# Table: formation energies of crystals of three elements

Calculations with r2SCAN in GPAW gave the formation energies listed here. The table holds 7 crystals of three elements. Unlike the other columns, the mean atomic mass is not computed. The formula gives it.

```
crystal   structure  formation energy (eV/atom)  mean atomic mass (u)
K2Pb3P         R-3m                      -0.208                   122
HfWO4        I4_1md                      -2.756                    71
TaNbN          P31m                      -1.050                    96
TaNb2Ru9       Cmmm                      -0.173                   106
GaIrRe6      P4/nmm                       0.068                   172
Pb4CCl4      I4/mmm                      -0.375                   109
V5MoN6        P-6m2                      -1.165                    36
```

- As a rule, a higher mean atomic mass comes with a higher formation energy. The rule is not strict.
- K2Pb3P and TaNb2Ru9 are one exception. The mean atomic mass of K2Pb3P is higher (122 u against 106 u). But its formation energy is lower (-0.208 eV/atom against -0.173 eV/atom).
- The formation energy ranges from -2.756 eV/atom for HfWO4 to 0.068 eV/atom for GaIrRe6.